Computed longitudinal speed of sound and Debye temperature of crystals that contain titanium

Below you will find 8 crystals that contain titanium with their longitudinal speed of sound and Debye temperature, all of them computed with r2SCAN in the unnamed plane-wave code.

| crystal | structure | longitudinal speed of sound (km/s) | elastic Debye temperature (K) |
|---|---|---|---|
| TiSi2 | Fddd | 8.7 | 742 |
| BaTiO3 | cubic perovskite | 7.5 | 625 |
| TiTaSi4 | F222 | 7.2 | 607 |
| TiTaSi4 | P2/c | 7.2 | 603 |
| Ba2TiSnO6 | Fm-3m | 6.9 | 560 |
| SrTiO3 | R3m | 7.1 | 559 |
| BaTiS3 | cubic perovskite | 5.7 | 376 |
| BaTiSe3 | cubic perovskite | 4.4 | 264 |

Of all the crystals here, TiSi2 has the highest longitudinal speed of sound (8.7 km/s), while BaTiSe3 has the lowest (4.4 km/s). Looking down the columns, the crystals with the higher longitudinal speed of sound usually also have the higher Debye temperature. Compare SrTiO3 and Ba2TiSnO6: the longitudinal speed of sound is higher for SrTiO3 (7.1 km/s, against 6.9 km/s), but the Debye temperature is lower (559 K, against 560 K). For the 4 crystals that contain barium, the average longitudinal speed of sound is 6.1 km/s. For all the others it is 7.5 km/s. In the series BaTiO3 7.5 km/s, BaTiS3 5.7 km/s, BaTiSe3 4.4 km/s, only one element changes, moving down a group of the periodic table, and the longitudinal speed of sound falls at every step.